### A survey of crystals that contain zirconium: computed minimum direct gap and mean nearest-neighbour distance

The table below collects the minimum direct gap and mean nearest-neighbour distance of 8 crystals that contain zirconium, all of which were calculated at the PBE level with VASP 6.6.1.

```
crystal       structure  minimum direct gap (eV)  mean nearest-neighbour distance (Å)
ZrHfSe4          P2_1/m                     0.74                               2.7079
NaLi2ZrCuSe4      P-42m                     2.34                               2.6034
ZrTiGe2O6        P4/mmm                     1.49                               2.1158
ZrHfSi8C10           Cm                     0.77                               1.9182
ZrGe3O8            Pmmm                     0.91                               1.9335
ZrSiO4           P6_3mc                     4.89                               1.6886
ZrSi2Ge2SnN8         Pm                     1.86                               1.8287
Zr2SiGeO8         I-4m2                     4.71                               1.7767
```

In most of these crystals a larger mean nearest-neighbour distance is matched by a smaller minimum direct gap, although this holds as a tendency rather than a rule. One departure from the trend concerns NaLi2ZrCuSe4 and ZrHfSi8C10. Although the mean nearest-neighbour distance of NaLi2ZrCuSe4 is larger, at 2.6034 Å compared with 1.9182 Å, its minimum direct gap is larger, 2.34 eV against 0.77 eV. ZrSiO4 has the smallest mean nearest-neighbour distance in the table, 1.6886 Å, whereas that of ZrHfSe4, 2.7079 Å, is the largest.